Table of electron affinity, ionisation energy and minimum direct gap for films with (100) faces

The table lists electron affinity, ionisation energy and minimum direct gap for 10 films with (100) faces, all calculated at the r2SCAN level with the unnamed code. Geometries come from an earlier relaxation with PBEsol.

| crystal | crystal structure | film | electron affinity (eV) | ionisation energy (eV) | minimum direct gap (eV) |
|---|---|---|---|---|---|
| CuBiTeO(100) | P4/nmm | 8.0 Å | 3.616 | 3.859 | 0.5 |
| Cs2NF(100) | Imm2 | 7.4 Å | 3.321 | 4.285 | 1.0 |
| PaSbAs(100) | – | 9 Å, As at the surface | 4.174 | 4.435 | 0.3 |
| Bi2SeO2(100) | I4/mmm | 7.7 Å | 3.272 | 4.992 | 1.9 |
| AlGaAg2As2I2(100) | C2 | 9.2 Å | 4.165 | 5.036 | 1.1 |
| Si2GeC(100) | Pmn2_1 | 10.1 Å | 4.692 | 5.077 | 0.8 |
| Zn5Te2S3(100) | C2 | 13.4 Å | 4.041 | 5.667 | 1.6 |
| HfSiO4(100) | Pmn2_1 | 8.9 Å | 2.236 | 5.986 | 3.7 |
| MgZn4O5(100) | I-4 | 7.2 Å | 4.472 | 6.196 | 1.8 |
| HfTiO4(100) | C2/m | 6.0 Å | 3.859 | 8.035 | 4.2 |

A larger minimum direct gap tends to come with a higher ionisation energy in this set. Not every pair fits. Bi2SeO2(100) has 1.9 eV for the minimum direct gap and Si2GeC(100) has 0.8 eV, but the ionisation energy of Bi2SeO2(100) (4.992 eV) is lower than that of Si2GeC(100) (5.077 eV).